Outward shift of the neighbours and maximum shift of a host atom of point defects in crystals that contain silicon

The table lists the outward shift of the neighbours and maximum shift of a host atom of 18 point defects in crystals that contain silicon, calculated with PBEsol in GPAW 26.7.0.

| crystal | crystal structure | defect | mean outward shift of neighbours (Å) | max. shift of a host atom (Å) |
|---|---|---|---|---|
| Si4SnC5 | I-4 | Si vacancy, cell of 29 atoms | 0.21 | 0.2 |
| Si5SnC6 | Cm | Si-on-C antisite (site 1 of 6), cell of 24 atoms | 0.22 | 0.3 |
| NaSi2 | P4_132 | Na vacancy, cell of 23 atoms | -0.02 | 0.1 |
| Si9Ge | I-4 | Ge vacancy, cell of 39 atoms | -0.37 | 0.4 |
| SiGe3 | Imm2 | Ge vacancy (next to 2 Ge and 2 Si), cell of 31 atoms | -0.27 | 0.5 |
| Si7Ge | R3 | Si-on-Ge antisite, cell of 32 atoms | -0.05 | 0.1 |
| Si7Ge7Sn2 | C2 | Sn-on-Si antisite (next to 1 Ge and 3 Si), cell of 32 atoms | 0.17 | 0.2 |
| TiCoNiSi6 | P3m1 | Co-on-Si antisite (next to 3 Co, 6 Si and 1 Ti), cell of 36 atoms | -0.03 | 0.1 |
| WSiGe | I4mm | W vacancy, cell of 26 atoms | -0.03 | 0.1 |
| Si3Ge13 | Cm | Ge vacancy (site 1 of 10), cell of 31 atoms | -0.28 | 0.4 |
| SiGe2Sn | P3m1 | Si vacancy (next to 3 Ge and 1 Sn), cell of 31 atoms | -0.49 | 2.0 |
| Si | P6_3/mmc | Si vacancy, cell of 35 atoms | -0.22 | 0.3 |
| Si2PbC3 | P6_3mc | Pb vacancy, cell of 35 atoms | -0.56 | 1.1 |
| Si2GeN4 | Cc | Ge-on-Si antisite (site 2 of 2), cell of 28 atoms | 0.09 | 0.1 |
| HfSiSe | P4/nmm | Si-on-Se antisite, −1% biaxial strain in the (001) plane, cell of 24 atoms | -0.03 | 0.0 |
| Si3Ge | Pmn2_1 | Si vacancy (next to 1 Ge and 3 Si), cell of 31 atoms | -0.17 | 0.3 |
| SiGe | I-4m2 | Ge vacancy (next to 2 Ge and 2 Si), cell of 29 atoms | -0.43 | 0.5 |
| Si5Ge3 | P-43m | Si vacancy (next to 3 Ge and 1 Si), cell of 31 atoms | -0.17 | 0.2 |

A larger outward shift of the neighbours mostly goes with a smaller maximum shift of a host atom in this table. The tendency does not hold for the Si-on-C antisite in Si5SnC6 and the Si-on-Ge antisite in Si7Ge: the Si-on-C antisite in Si5SnC6 has the larger outward shift of the neighbours, 0.22 Å against -0.05 Å, but a larger maximum shift of a host atom, 0.3 Å against 0.1 Å. Likewise, the Si vacancy in Si4SnC5 does not fit the pattern when set beside the Si-on-Se antisite in HfSiSe. Its outward shift of the neighbours is larger (0.21 Å against -0.03 Å), yet the maximum shift of a host atom of the Si vacancy in Si4SnC5 is larger than that of the Si-on-Se antisite in HfSiSe, 0.2 Å against 0.0 Å. At the top of the range of outward shift of the neighbours is the Si-on-C antisite in Si5SnC6 with 0.22 Å. At the bottom is the Pb vacancy in Si2PbC3 with -0.56 Å. The 4 crystals that contain tin have a mean outward shift of the neighbours of 0.03 Å. For the others, the mean is -0.18 Å.